Results for films that contain indium: ionisation energy, band gap and electron affinity

For 8 films that contain indium, the ionisation energy, band gap and electron affinity were calculated with rev-vdW-DF2 using CP2K, and the table gives the results. All calculations use structures previously relaxed with PBEsol.

| crystal | crystal structure | film | ionisation energy (eV) | band gap (eV) | electron affinity (eV) |
|---|---|---|---|---|---|
| Sc2InN3(10-10) | P-3m1 | 8.4 Å | 3.937 | 0.2 | 3.78 |
| Sc3In2N5(100) | C2/m | 14.0 Å | 4.086 | 0.2 | 3.92 |
| In5As4P(100) | I-4 | 19.1 Å | 4.522 | 0.6 | 3.97 |
| Ba3In2O6(101) | I4/mmm | 8.2 Å | 4.731 | 1.1 | 3.62 |
| Al3InSb3As(11-20) | R3m | 17.3 Å | 4.772 | 0.5 | 4.30 |
| InAlN2(110) | I-42d | 8.3 Å | 5.425 | 0.9 | 4.51 |
| AlGaIn3P5(010) | Imm2 | 4.0 Å | 5.614 | 1.6 | 4.01 |
| In2O3(110) | C2/m | 9.5 Å | 6.292 | 0.9 | 5.37 |

For Ba3In2O6(101), the ionisation energy is 4.731 eV and the band gap 1.1 eV. For Al3InSb3As(11-20), these are 4.772 eV and 0.5 eV, close in the first but not in the second. Where the ionisation energy is higher, the band gap is usually larger too.

Compare InAlN2(110) with Ba3In2O6(101): the ionisation energy is 5.425 eV against 4.731 eV, while the band gap is 0.9 eV against 1.1 eV, so InAlN2(110) has the smaller band gap despite the higher ionisation energy. Split by whether they contain nitrogen, the crystals differ in mean band gap: 0.4 eV for those 3, 0.9 eV for the others.